## Table of mean nearest-neighbour distance and density of states near the Fermi level: films with (0001) faces

For 17 films with (0001) faces, the mean nearest-neighbour distance and density of states near the Fermi level below were computed with PBE using GPAW.

```
crystal	crystal structure	film	mean nearest-neighbour distance (Å)	DOS within 0.2 eV of the Fermi level (states/eV per atom)
Mg3Au(0001)	–	13 Å, Mg at the surface	2.772	0.34
Cu(0001)	hcp	6.4 Å	2.559	0.36
LiIn2(0001)	CdI2 type	21.7 Å	3.028	0.41
Pb(0001)	–	12 Å, Pb at the surface	3.439	0.51
MgIn2(0001)	–	7 Å, In at the surface	2.960	0.52
Li(0001)	hcp	7.6 Å	2.986	0.53
Mg2ScAu(0001)	–	8 Å, Sc at the surface	2.824	0.67
NbSi2(0001)	–	13 Å, Nb at the surface	2.584	0.69
K(0001)	–	8 Å, K at the surface	4.675	0.77
Co(0001)	P6_3/mmc	18.2 Å	2.457	0.88
Ru(0001)	hcp	6.4 Å	2.597	0.96
ZrNb3Mn2(0001)	–	11 Å, Zr at the surface	2.658	1.04
W3Mo(0001)	R-3m	3.7 Å	2.475	1.05
Ti2O3(0001)	R-3c	9.3 Å	1.948	1.05
Ir(0001)	hcp	15.6 Å	2.706	1.30
ScHf3(0001)	–	10 Å, Hf at the surface	2.998	1.33
LuY(0001)	–	11 Å, Y at the surface	3.428	2.25
```

LuY(0001) has the highest density of states near the Fermi level in the table, 2.25 states/eV per atom, and Mg3Au(0001) the lowest, 0.34 states/eV per atom. Here density of states near the Fermi level and mean nearest-neighbour distance vary without a clear connection. Averaged over the 3 crystals that contain magnesium, the density of states near the Fermi level is 0.51 states/eV per atom, against 0.94 states/eV per atom for the remainder.